Crystals that contain indium: density, bulk modulus and transverse speed of sound

For 7 crystals that contain indium we calculated the density, bulk modulus and transverse speed of sound with SevenNet-l3i5, running SevenNet, and the results are summarised below.

| crystal | structure | density (g/cm³) | bulk modulus (GPa) | transverse speed of sound (km/s) |
|---|---|---|---|---|
| AlGaIn4Bi4P2 | C222 | 6.041 | 42.0 | 1.49 |
| YInCu2 | Heusler | 7.478 | 84.5 | 1.87 |
| GaIn3Sb2P2 | R3m | 5.009 | 41.5 | 1.92 |
| In2SbP | P-4m2 | 5.062 | 44.4 | 2.00 |
| Y3GaInN5 | R3m | 6.449 | 180.3 | 3.24 |
| AlGa2InO6 | R3 | 6.018 | 186.7 | 3.75 |
| Al4GaInN6 | Cm | 4.486 | 177.3 | 4.58 |

In most cases a crystal with a higher transverse speed of sound also has a higher bulk modulus. Not every pair fits. GaIn3Sb2P2 has a transverse speed of sound of 1.92 km/s and AlGaIn4Bi4P2 one of 1.49 km/s, yet the bulk modulus of GaIn3Sb2P2 (41.5 GPa) is lower than that of AlGaIn4Bi4P2 (42.0 GPa). At the top end, AlGa2InO6 reaches a bulk modulus of 186.7 GPa, and at the bottom end GaIn3Sb2P2 has 41.5 GPa.